# Calculated onset of strong absorption and lattice parameter a of crystals of space group I-42d

The onset of strong absorption and lattice parameter a given here for 8 crystals of space group I-42d come from PBEsol calculations in VASP.

```
crystal  onset of absorption above 10 per μm (eV)   a (Å)
GaCuSe2                                      1.53  5.5749
AlAgSe2                                      2.66  5.9079
MgSiP2                                       2.64  5.7346
AgGaS2                                       2.45  5.6502
CuBS2                                        2.94  4.9460
CuBSe2                                       2.44  5.2480
ScAgS2                                       2.39  5.6489
CuInS2                                       1.62  5.4843
```

Knowing the onset of strong absorption says little here about the lattice parameter a.